Here are 8 crystals that contain oxygen, each with its formation energy and band gap as calculated using PBEsol in VASP 6.6.1.

| crystal | formation energy (eV/atom) | band gap (eV) |
|---|---|---|
| LaCuO2 (P6_3/mmc) | -2.358 | 2.43 |
| ZnCdO2 (R3m) | -1.201 | 0.00 |
| CaHgO2 (R-3m) | -1.813 | 2.23 |
| CrNiO4 (Cmcm) | -1.476 | 0.00 |
| Na2TlAgO2 (I4mm) | -0.837 | 0.71 |
| Sr2CeSnO6 (P4/mmm) | -2.707 | 2.36 |
| LuNbO4 (Cmmm) | -3.121 | 2.30 |
| Ca2AgO3 (C2/m) | -2.088 | 0.00 |

A higher formation energy tends to go with a smaller band gap in this table. One pair that breaks the pattern is LaCuO2 and LuNbO4. Although LaCuO2 has a higher formation energy (-2.358 eV/atom, compared with -3.121 eV/atom for LuNbO4), its band gap is larger (2.43 eV, compared with 2.30 eV). The same thing happens with Na2TlAgO2 and CrNiO4, whose formation energies are -0.837 eV/atom and -1.476 eV/atom respectively. Despite the higher formation energy, Na2TlAgO2 ends up with a band gap of 0.71 eV, which is larger than the 0.00 eV of CrNiO4.